Calculated formation energy and mean nearest-neighbour distance of crystals of two elements

We calculated the formation energy and mean nearest-neighbour distance of 12 crystals of two elements with PBE, using VASP. The values are collected below.

| crystal | formation energy (eV/atom) | mean nearest-neighbour distance (Å) |
|---|---|---|
| NbMn (R-3m) | 0.28 | 2.5883 |
| Si3Ge (Fmm2) | 0.11 | 2.3790 |
| InBi (NiAs type) | 0.08 | 3.1787 |
| Ag3Sb (Pmm2) | 0.07 | 2.9626 |
| InAg3 (Cmmm) | 0.07 | 2.8803 |
| Fe3Co7 (P3m1) | 0.06 | 2.4738 |
| Ni3Au5 (P4mm) | 0.05 | 2.6356 |
| SiTe2 (I-42d) | -0.05 | 2.5479 |
| Hf3Ge2 (P6_3/mmc) | -0.10 | 2.6382 |
| NaPt2 (cubic Laves) | -0.36 | 2.8326 |
| Pt3Si2 (Cmcm) | -0.64 | 2.5034 |
| GdN (rock salt) | -1.59 | 2.4918 |

We see no clear link between the formation energy and the mean nearest-neighbour distance among these crystals. InBi has the largest mean nearest-neighbour distance, at 3.1787 Å. Si3Ge has the smallest, at 2.3790 Å.